This table lists the band gap and volume per atom of 8 crystals that contain gallium, as calculated with PBEsol in VASP.

```
crystal      structure  band gap (eV)  volume per atom (Å³)
BaAlGaBr2O3      P-62c           2.67                  18.6
GaIn5As6          P3m1           0.00                  27.3
Ga5In3As8           Pm           0.00                  24.7
CaGa2           P6/mmm           0.00                  21.3
Ga3In3As5N          Pm           0.00                  23.0
Al11Ga            Amm2           0.00                  16.3
NbGaC2           P-3m1           0.00                  12.8
Ga2Ge2Te5        P-3m1           0.00                  26.1
```

Volume per atom shows no clear dependence on band gap here. Volume per atom ranges from 12.8 Å³ for NbGaC2 to 27.3 Å³ for GaIn5As6.

Typically, PBEsol underestimates band gaps relative to measurement.